For 9 films with (110) faces that contain sulfur, this entry gives mean nearest-neighbour distance and ionisation energy as obtained from PBEsol calculations in GPAW.

| crystal | crystal structure | film | mean nearest-neighbour distance (Å) | ionisation energy (eV) |
|---|---|---|---|---|
| Ga2GeS(110) | I-42d | 15.8 Å | 2.417 | 4.932 |
| ZnCu2GeSe2S2(110) | Pmn2_1 | 10.0 Å | 2.267 | 4.976 |
| TiSnS4(110) | Imma | 10.0 Å | 2.376 | 6.173 |
| CaYAsS(110) | P4/mmm | 11.4 Å | 2.816 | 3.993 |
| Li2S(110) | antifluorite | 10.1 Å | 2.419 | 5.393 |
| SiS2(110) | I-42d | 11.4 Å | 2.097 | 6.726 |
| PbS(110) | rock salt | 12.5 Å | 2.745 | 4.510 |
| GaInS3(110) | C2/m | 11.0 Å | 2.315 | 5.638 |
| AgGaS2(110) | I-42d | 10.0 Å | 2.318 | 5.964 |

In this set the mean nearest-neighbour distance is largest for CaYAsS(110) (2.816 Å) and smallest for SiS2(110) (2.097 Å). A higher ionisation energy goes, on the whole, with a smaller mean nearest-neighbour distance. Against the trend, TiSnS4(110) combines a higher ionisation energy than ZnCu2GeSe2S2(110) (6.173 eV versus 4.976 eV) with a larger mean nearest-neighbour distance (2.376 Å versus 2.267 Å).